## Calculated band gap and effective electron mass of crystals that contain selenium

We calculate band gap and effective electron mass for 6 crystals that contain selenium with LDA, using GPAW with local orbitals, and list them below. The geometries are those relaxed beforehand with rev-vdW-DF2. Mean atomic masses come from the chemical formulas, not from the calculations.

| crystal | mean atomic mass (u) | band gap (eV) | electron mass (mₑ) |
|---|---|---|---|
| Ge4SeS3 (R3m) | 58.2 | 0.30 | 0.6 |
| Ge5Sn3Se5S3 (Pm) | 75.6 | 0.60 | 0.3 |
| Ge4Te2SeS (P1) | 82.1 | 0.62 | 0.2 |
| MoTeSe (P6_3mc) | 100.8 | 0.64 | 0.5 |
| PbSe (Cmcm) | 143.1 | 0.65 | 0.1 |
| SeBr (Aea2) | 79.4 | 0.69 | 0.7 |

The largest band gap belongs to SeBr (0.69 eV), the smallest to Ge4SeS3 (0.30 eV). Across the table, mean atomic masses and band gaps mostly rise together. Exceptions exist, among them MoTeSe and SeBr. The mean atomic mass of MoTeSe is higher (100.8 u versus 79.4 u), while its band gap is smaller (0.64 eV versus 0.69 eV). The 3 crystals that contain sulfur have a mean band gap of 0.51 eV, the rest 0.66 eV.